We ran PET-OMat-S+D3(BJ) calculations in UPET on 18 crystals that contain aluminium, and the table shows the resulting elastic constant C11, formation energy and maximum zone-centre phonon frequency without LO shift.

```
crystal       structure  C11 (GPa)  formation energy (eV/atom)  max. phonon at Γ, no LO shift (cm⁻¹)
YSc2AlN4         P4/mmm     377.21                      -1.750                                   787
AlGa2BN4          P-42m     358.23                      -0.832                                   751
Sc2Al3InN6         P31m     253.43                      -1.274                                   705
Sc2AlN3              R3     250.11                      -1.705                                   710
Al2GaP2N           P3m1     169.52                      -0.484                                   574
AlGa4P5             R3m     159.48                      -0.441                                   458
Al2InAs2N         I-4m2     149.52                      -0.353                                   444
Al4As3P             R3m     138.88                      -0.446                                   441
Al2Ga4As3P3        P3m1     135.99                      -0.382                                   451
AlGa2In2P5          R3m     132.58                      -0.321                                   445
AlGa4InAs6           R3     115.24                      -0.276                                   357
Al2GaSbAs2         P3m1     111.75                      -0.229                                   368
Al7Sb3As4           R3m     110.69                      -0.223                                   376
Al2Ga4Sb3As3       P3m1     107.56                      -0.185                                   331
Al2InSbAs2        I-4m2     107.31                      -0.194                                   352
Al2SeS            P-6m2      97.44                      -0.772                                   471
Al8Te4Se3S         P3m1      80.24                      -0.456                                   449
AlAgHg2Te4        I-42m      55.04                      -0.176                                   303
```

Crystals with a higher maximum zone-centre phonon frequency without LO shift mostly have a lower formation energy, although the trend is not strict. One exception to this is AlGa4P5, which has a higher maximum zone-centre phonon frequency without LO shift than Al8Te4Se3S (458 cm⁻¹ against 449 cm⁻¹), yet its formation energy of -0.441 eV/atom is higher than the -0.456 eV/atom of Al8Te4Se3S. Looking at the maximum zone-centre phonon frequency without LO shift, the values span from 303 cm⁻¹ for AlAgHg2Te4 to 787 cm⁻¹ for YSc2AlN4. It should be kept in mind that some of these crystals exist only on paper, and calculations like these cannot show whether they can be made.